**Arsenic-doped crystals: substitution energy and distance to the site's neighbours**

The substitution energy and distance to the site's neighbours below were calculated for 16 arsenic-doped crystals with PET-MAD-S 1.6, using UPET.

```
crystal      crystal structure                                                                 defect  substitution energy (eV)  mean distance to neighbours (Å)
Zr2SN2                    C2/m  As-doped, +2.4% biaxial strain in the (11-20) plane, cell of 35 atoms                       2.6                             3.23
In4Te3                    R-3m                                             As-doped, cell of 28 atoms                       1.1                             3.02
Sn2Pb5Se3S4                 C2                                             As-doped, cell of 28 atoms                       1.1                             2.95
Sb                        R-3m                                             As-doped, cell of 32 atoms                       0.1                             2.74
BiSb3Te6                     –                                      As-doped, sheet, cell of 30 atoms                       0.7                             2.61
In4SbP2N                 P-4m2                                             As-doped, cell of 32 atoms                       0.1                             2.60
SrPd2Ge2                I4/mmm                                             As-doped, cell of 25 atoms                      -0.4                             2.59
Si5GeSn2                   R3m                                             As-doped, cell of 48 atoms                       0.2                             2.58
Cd3HgSe2S2                Pmm2                                             As-doped, cell of 32 atoms                       1.5                             2.55
LaRuSi                  P4/nmm                                             As-doped, cell of 24 atoms                      -0.4                             2.54
TiTeS                        –                                      As-doped, sheet, cell of 36 atoms                       0.8                             2.54
MoP                    WC type                                             As-doped, cell of 36 atoms                       1.0                             2.51
ZnCd3SeS3                 Pmm2                                             As-doped, cell of 32 atoms                       2.2                             2.50
NiPdSi                    Amm2                                             As-doped, cell of 27 atoms                       1.0                             2.46
NbN                  NiAs type                                             As-doped, cell of 36 atoms                       5.0                             2.41
Si5Ge3C2                    Cm                                             As-doped, cell of 30 atoms                      -0.1                             2.35
```

No clear trend connects distance to the site's neighbours with substitution energy in this table. The 3 crystals that contain nitrogen have a mean substitution energy of 2.6 eV, the others one of 0.7 eV. Each defect is neutral, and its energy counts atoms as exchanged with the pure elements.